**Computed lattice parameter a, formation energy and density for a set of crystals of space group C2 that contain nitrogen**

For 6 crystals of space group C2 that contain nitrogen, the lattice parameter a, formation energy and density were calculated with PBE+D3(BJ) in CP2K. The values are given below. The column of mean atomic mass was obtained from the formula alone.

```
crystal     a (Å)  mean atomic mass (u)  formation energy (eV/atom)  density (g/cm³)
AlB5P3N3     8.38                 18.00                       -0.36             2.06
AlB5As3N3    8.50                 28.98                       -0.15             3.04
AlB5Sb3N3    8.83                 40.69                        0.18             3.65
GaB5Sb3N3    8.88                 44.26                        0.20             4.00
InB5Sb3N3    8.94                 48.01                        0.24             4.24
Ga2In4As5N   5.79                 82.28                       -0.11             5.64
```

Density: maximum for Ga2In4As5N (5.64 g/cm³), minimum for AlB5P3N3 (2.06 g/cm³). No crystal is out of place: the density increases strictly with the mean atomic mass. Averaged over the 3 crystals that contain aluminium, the density is 2.92 g/cm³. Over the remaining crystals it is 4.63 g/cm³. A steady rise in the density is found down the group in AlB5Sb3N3 3.65 g/cm³, GaB5Sb3N3 4.00 g/cm³, InB5Sb3N3 4.24 g/cm³.